## Mean nearest-neighbour distance and surface energy of films with (0001) faces

We use UPET with PET-MAD-S 1.6 to calculate the mean nearest-neighbour distance and surface energy of 9 films with (0001) faces. The table shows the results.

```
crystal         crystal structure    film  mean nearest-neighbour distance (Å)  surface energy (J/m²)
LiAg3(0001)              P6_3/mmc  11.7 Å                                 2.83                  0.781
Y2O3(0001)                   R-3c   7.6 Å                                 2.16                  1.606
BaMo3Te3(0001)             P6_3/m  11.4 Å                                 2.82                  0.848
Si3N4(0001)                P6_3/m   4.4 Å                                 1.66                  3.121
Ti(0001)                   P6/mmm   9.3 Å                                 2.67                  2.209
Ag(0001)                      hcp   4.7 Å                                 2.90                  0.903
Ag3Au(0001)              P6_3/mmc   7.1 Å                                 2.90                  0.915
Sn3N4(0001)                P6_3/m   3.5 Å                                 2.02                  0.917
Ge3N4(0001)                P6_3/m   7.7 Å                                 1.79                  2.277
```

At 3.121 J/m², the surface energy of Si3N4(0001) is the highest surface energy in the table. The lowest surface energy belongs to LiAg3(0001), with 0.781 J/m². Crystals with a higher surface energy tend to have a smaller mean nearest-neighbour distance. Ti(0001) does not follow this trend. Its surface energy is higher than that of Sn3N4(0001) (2.209 J/m² against 0.917 J/m²), but its mean nearest-neighbour distance is larger (2.67 Å against 2.02 Å). The 3 crystals that contain silver have a mean surface energy of 0.866 J/m², while the others average 1.830 J/m². The surface energy is almost the same for Ag(0001) (0.903 J/m²) and Sn3N4(0001) (0.917 J/m²). Their mean nearest-neighbour distances, 2.90 Å and 2.02 Å, are clearly different.